We calculated the transverse speed of sound, longitudinal speed of sound and elastic constant C13 of 10 crystals that contain phosphorus with PBE, using VASP. The results are shown in the table below.

```
crystal,structure,transverse speed of sound (km/s),longitudinal speed of sound (km/s),C13 (GPa)
B4SbAs2P,P-42m,4.835,7.529,65.0
Al5AsP4,R3m,4.194,7.354,40.1
SrLi2MgP2O8,P-3,3.939,6.848,51.6
Al3SbP2,P3m1,3.547,6.215,34.4
Ga3AsP2,P3m1,3.283,5.513,30.9
Al3SbAsP,P3m1,3.268,5.702,32.0
GaInP2,P3m1,2.954,5.169,31.1
Sc2PBr3,P4/mmm,2.859,4.983,10.1
Ga4SbAsP2,R3m,2.804,4.843,28.4
Li3LaBiP,P3m1,2.374,4.004,21.1
```

The crystal with the highest elastic constant C13 is B4SbAs2P (65.0 GPa), and the one with the lowest elastic constant C13 is Sc2PBr3 (10.1 GPa). In this table, a higher longitudinal speed of sound mostly comes with a higher elastic constant C13. We should read this as a tendency, since not every pair of crystals follows it. Al5AsP4 does not follow this pattern. Its longitudinal speed of sound of 7.354 km/s is higher than the 6.848 km/s of SrLi2MgP2O8, yet its elastic constant C13, 40.1 GPa, is lower than that of SrLi2MgP2O8 (51.6 GPa).